Table of formation energy, elastic constant C33 and Debye temperature for crystals of four elements

Calculations with MACE-MPA-0 in MACE gave the formation energy, elastic constant C33 and Debye temperature of 11 crystals of four elements, which the table reports.

```
crystal       structure  formation energy (eV/atom)  C33 (GPa)  elastic Debye temperature (K)
Ti2V2WC5           R-3m                     -0.5615      473.2                            769
Y2ScAlN4            R3m                     -1.5177      374.9                            647
Ba2NbAlO6        P4/mmm                     -2.9625      193.7                            541
HfVCrN3            I4mm                     -1.1196      308.1                            489
Co2Ni2IrSi10        R3m                     -0.4440      283.1                            427
HfTaAlC           P-6m2                     -0.6376      235.1                            399
Fe4Sb2TeSe        P-6m2                      0.0322      137.5                            286
GaIn3As2N2         P3m1                      0.0122      134.8                            279
YCuSeO              R3m                     -1.8088       78.0                            243
BaCuRuAs2         I-4m2                     -0.4975       81.3                            234
ZnCdHgS3           P3m1                     -0.5016       99.4                            212
```

As a tendency, the crystals with the higher elastic constants C33 also have the higher Debye temperatures. Co2Ni2IrSi10 and Ba2NbAlO6 depart from this tendency. The elastic constant C33 of Co2Ni2IrSi10 is higher (283.1 GPa against 193.7 GPa), but its Debye temperature is lower (427 K against 541 K).